This table gathers calculated values of the elastic constant C13, lattice parameter c and minimum optical phonon frequency for 8 crystals of space group P-3c1. All of them come from MACE-MPA-0 calculations run in MACE.

```json
[
  {"crystal": "Mg4Ta2Se9", "C13 (GPa)": 32.07, "c (Å)": 18.16, "min. optical phonon at Γ (cm⁻¹)": 27.2},
  {"crystal": "Mg4Ta2S9", "C13 (GPa)": 41.69, "c (Å)": 17.45, "min. optical phonon at Γ (cm⁻¹)": 31.9},
  {"crystal": "CaGa2Si2O8", "C13 (GPa)": 50.13, "c (Å)": 15.23, "min. optical phonon at Γ (cm⁻¹)": 58.7},
  {"crystal": "BaSc2Si2O8", "C13 (GPa)": 50.21, "c (Å)": 16.59, "min. optical phonon at Γ (cm⁻¹)": 35.2},
  {"crystal": "CaIn2Si2O8", "C13 (GPa)": 60.45, "c (Å)": 15.65, "min. optical phonon at Γ (cm⁻¹)": 20.7},
  {"crystal": "CaSc2Si2O8", "C13 (GPa)": 60.60, "c (Å)": 15.63, "min. optical phonon at Γ (cm⁻¹)": 42.9},
  {"crystal": "Sc2CdSi2O8", "C13 (GPa)": 69.25, "c (Å)": 15.18, "min. optical phonon at Γ (cm⁻¹)": 42.6},
  {"crystal": "MgSc2Si2O8", "C13 (GPa)": 79.56, "c (Å)": 14.68, "min. optical phonon at Γ (cm⁻¹)": 48.6}
]
```

For most pairs of crystals in the table, the one whose minimum optical phonon frequency is higher has the smaller lattice parameter c. One exception is Mg4Ta2S9 compared with CaIn2Si2O8. Although the minimum optical phonon frequency of Mg4Ta2S9 is higher, at 31.9 cm⁻¹ against 20.7 cm⁻¹, its lattice parameter c of 17.45 Å is larger than the 15.65 Å of CaIn2Si2O8.

These calculations leave open whether all the crystals can be made, since some of them have so far existed only on paper.